Using PBE in VASP, we calculate the gap between filled and empty levels and outward shift of the neighbours for each of 13 point defects in crystals that contain selenium. The table shows the values.

| crystal | crystal structure | defect | gap between filled and empty levels (eV) | mean outward shift of neighbours (Å) |
|---|---|---|---|---|
| Cs5AgSe3 | P-62m | Cs vacancy (3-fold site), cell of 26 atoms | 0.02 | 0.3 |
| PtSe2 | – | Se-on-Pt antisite, sheet, cell of 36 atoms | 0.90 | 0.1 |
| Pb2SeS | R-3m | Pb vacancy, cell of 27 atoms | 0.00 | 0.1 |
| Mg4CdSe5 | R3m | Cd-on-Mg antisite (site 3 of 4), cell of 30 atoms | 1.58 | 0.1 |
| TeSe2 | P4_32_12 | Te-on-Se antisite, cell of 24 atoms | 0.45 | 0.1 |
| Li8SeS3 | Pm-3m | S vacancy, cell of 47 atoms | 1.18 | 0.0 |
| HgCdSe2 | P3m1 | Cd-on-Hg antisite, cell of 36 atoms | 0.00 | 0.0 |
| Sn4SeS7 | R3m | Se-on-Sn antisite (next to 6 S), cell of 24 atoms | 0.97 | 0.0 |
| Bi2Sb2Te3Se3 | – | Sb vacancy (next to 1 Se and 5 Te), sheet, cell of 19 atoms | 0.00 | −0.1 |
| Mg8TeSe3S4 | P3m1 | S vacancy (site 3 of 4), cell of 47 atoms | 1.35 | −0.2 |
| TaCu3Se4 | P-43m | Se vacancy, cell of 31 atoms | 1.31 | −0.2 |
| Zn5CdSeS5 | P3m1 | S vacancy (site 5 of 5), cell of 35 atoms | 1.76 | −0.3 |
| Cd2TeSe | P3m1 | Cd vacancy (site 2 of 6), cell of 35 atoms | 0.00 | −0.3 |

Sorting by outward shift of the neighbours leaves the gap between filled and empty levels without a clear pattern.